The values in this table come from PBEsol calculations in VASP and cover the density, volume per atom and maximum zone-centre phonon frequency without LO shift of 17 crystals of space group Pmmm. The mean atomic mass column derives from the formula of each crystal, not from the calculations.

```
crystal,mean atomic mass (u),density (g/cm³),volume per atom (Å³),"max. phonon at Γ, no LO shift (cm⁻¹)"
ZrTiSi2,48.82,5.124,15.820,373.8
GeSnO4,42.56,6.489,10.891,830.0
Mg3ZnO4,25.29,4.448,9.439,564.9
YSc2BN4,30.71,4.742,10.754,726.4
Mg2ZnO3,27.00,4.729,9.479,604.5
TiAlCoPt,82.22,10.043,13.593,372.3
Ti2CdSi,59.06,6.133,15.991,313.9
MgCd3O4,53.19,7.209,12.252,477.7
Ni2CuIr,93.29,13.288,11.658,259.7
AlNiCu,49.74,5.923,13.946,402.8
LiYInP2,54.52,4.869,18.594,407.9
MgHg3O4,86.26,10.773,13.296,453.0
Hf2TiTaSi4,87.27,9.127,15.877,368.6
Ni3Pd,70.62,10.175,11.527,273.4
InCuAu2,143.08,14.326,16.584,162.1
Al5Ru,39.33,4.375,14.928,424.2
MgZn3O4,35.56,6.112,9.660,504.4
```

Of all entries, GeSnO4 reaches the highest maximum zone-centre phonon frequency without LO shift (830.0 cm⁻¹), while InCuAu2 shows the lowest (162.1 cm⁻¹). Ranking the crystals by mean atomic mass and by maximum zone-centre phonon frequency without LO shift gives broadly opposite orders, with a higher mean atomic mass usually meaning a lower maximum zone-centre phonon frequency without LO shift. The tendency does not hold between MgHg3O4 and ZrTiSi2: the mean atomic mass is 86.26 u for MgHg3O4 and 48.82 u for ZrTiSi2, but the maximum zone-centre phonon frequency without LO shift is 453.0 cm⁻¹ for MgHg3O4 and 373.8 cm⁻¹ for ZrTiSi2, so MgHg3O4 has the higher maximum zone-centre phonon frequency without LO shift. The comparison of GeSnO4 with Mg3ZnO4 gives another counterexample. Although GeSnO4 has the higher mean atomic mass of the two (42.56 u against 25.29 u), its maximum zone-centre phonon frequency without LO shift is higher than that of Mg3ZnO4, at 830.0 cm⁻¹ against 564.9 cm⁻¹. Averaged over the 3 crystals that contain copper, the maximum zone-centre phonon frequency without LO shift is 274.9 cm⁻¹, compared with 478.2 cm⁻¹ for the rest. Replacing one element by the next heavier one in its group lowers the maximum zone-centre phonon frequency without LO shift at each step: MgZn3O4 504.4 cm⁻¹, MgCd3O4 477.7 cm⁻¹, MgHg3O4 453.0 cm⁻¹.